I ran PBE+D3(BJ) calculations in the unnamed code for 7 sheets that contain sulfur. The table gives the resulting layer spacing, density of states near the Fermi level and mean nearest-neighbour distance for each of them.

```json
[
  {"crystal": "VSnSeS3", "form": "2 layers", "layer spacing (Å)": 5.556, "DOS within 0.2 eV of the Fermi level (states/eV per atom)": 0.483, "mean nearest-neighbour distance (Å)": 2.42},
  {"crystal": "TiPdMoS6", "form": "3 layers", "layer spacing (Å)": 5.595, "DOS within 0.2 eV of the Fermi level (states/eV per atom)": 0.223, "mean nearest-neighbour distance (Å)": 2.38},
  {"crystal": "NbVSnS6", "form": "2 layers", "layer spacing (Å)": 5.605, "DOS within 0.2 eV of the Fermi level (states/eV per atom)": 0.404, "mean nearest-neighbour distance (Å)": 2.43},
  {"crystal": "TaWS4", "form": "3 layers", "layer spacing (Å)": 5.932, "DOS within 0.2 eV of the Fermi level (states/eV per atom)": 0.411, "mean nearest-neighbour distance (Å)": 2.42},
  {"crystal": "NbWSe2S2", "form": "4 layers", "layer spacing (Å)": 6.043, "DOS within 0.2 eV of the Fermi level (states/eV per atom)": 0.531, "mean nearest-neighbour distance (Å)": 2.46},
  {"crystal": "NbW2Se2S4", "form": "2 layers", "layer spacing (Å)": 6.066, "DOS within 0.2 eV of the Fermi level (states/eV per atom)": 0.401, "mean nearest-neighbour distance (Å)": 2.44},
  {"crystal": "Nb2TeS3", "form": "3 layers", "layer spacing (Å)": 6.399, "DOS within 0.2 eV of the Fermi level (states/eV per atom)": 0.755, "mean nearest-neighbour distance (Å)": 2.51}
]
```

Crystals with a higher density of states near the Fermi level mostly have a larger mean nearest-neighbour distance as well. Among the exceptions I count VSnSeS3 and NbW2Se2S4. Here the crystal with the higher density of states near the Fermi level, VSnSeS3 (0.483 states/eV per atom against 0.401 states/eV per atom), has the smaller mean nearest-neighbour distance (2.42 Å against 2.44 Å).